Calculated lattice parameter a and band gap for crystals of space group I-42m that contain sulfur

The values of lattice parameter a and band gap below were calculated, not measured. They cover 8 crystals of space group I-42m that contain sulfur and were obtained with optB88-vdW in CP2K.

| crystal | a (Å) | band gap (eV) |
|---|---|---|
| ZnCu2PbS4 | 5.62 | 0.00 |
| RbAg2PS4 | 6.75 | 0.96 |
| KAg2PS4 | 6.72 | 0.89 |
| LiAg2PS4 | 5.60 | 1.34 |
| NaAg2PS4 | 6.22 | 1.35 |
| SrLi2SnS4 | 6.70 | 2.36 |
| HfZnCu2S4 | 5.50 | 1.17 |
| Cu2ZnSnS4 | 5.49 | 0.00 |

The lattice parameter a ranges from 5.49 Å for Cu2ZnSnS4 to 6.75 Å for RbAg2PS4. Between the lattice parameter a and the band gap, this table shows no clear connection.

Averaged over the 3 crystals that contain zinc, the lattice parameter a is 5.54 Å. The remaining crystals give 6.40 Å. Consider ZnCu2PbS4 and LiAg2PS4. Their lattice parameter a is almost equal, at 5.62 Å and 5.60 Å. Their band gap is not, at 0.00 eV and 1.34 eV.